The table below lists the band gap, ionisation energy and mean nearest-neighbour distance of 12 films that contain sulfur. All values were calculated with PBE in GPAW.

| crystal | crystal structure | film | band gap (eV) | ionisation energy (eV) | mean nearest-neighbour distance (Å) |
|---|---|---|---|---|---|
| Si2SO3(0001) | – | 7 Å, S at the surface | 2.83 | 7.1 | 1.6873 |
| LiPS3(110) | C2/m | 11.3 Å | 2.07 | 6.4 | 2.1274 |
| ZnHgSeS(11-20) | P3m1 | 8.3 Å | 1.38 | 5.9 | 2.3983 |
| Zn2CdSeS2(100) | Imm2 | 4.0 Å | 2.29 | 5.8 | 2.3231 |
| In2TeS(100) | Pmn2_1 | 4.3 Å | 1.13 | 5.5 | 2.5921 |
| ZnS(10-10) | P6_3mc | 7.8 Å | 0.93 | 5.1 | 2.2385 |
| CuAgAs2S2(100) | Pmn2_1 | 3.9 Å | 0.35 | 5.1 | 2.2766 |
| TiCu4S4(001) | I-42m | 5.3 Å | 0.71 | 5.0 | 2.2224 |
| K2S3(100) | Cmc2_1 | 3.7 Å | 1.76 | 4.8 | 2.4743 |
| Pb5TeS4(010) | C2/m | 4.3 Å | 1.59 | 4.8 | 2.7559 |
| KYS2(11-20) | R-3m | 8.1 Å | 2.53 | 4.7 | 2.7638 |
| Li2S(111) | antifluorite | 9.9 Å | 3.55 | 4.7 | 2.4519 |

A tendency was apparent for the mean nearest-neighbour distance to be smaller in crystals whose ionisation energy was higher. An exception to this tendency was ZnHgSeS(11-20): its ionisation energy was higher than that of TiCu4S4(001) (5.9 eV against 5.0 eV), yet its mean nearest-neighbour distance was larger (2.3983 Å against 2.2224 Å).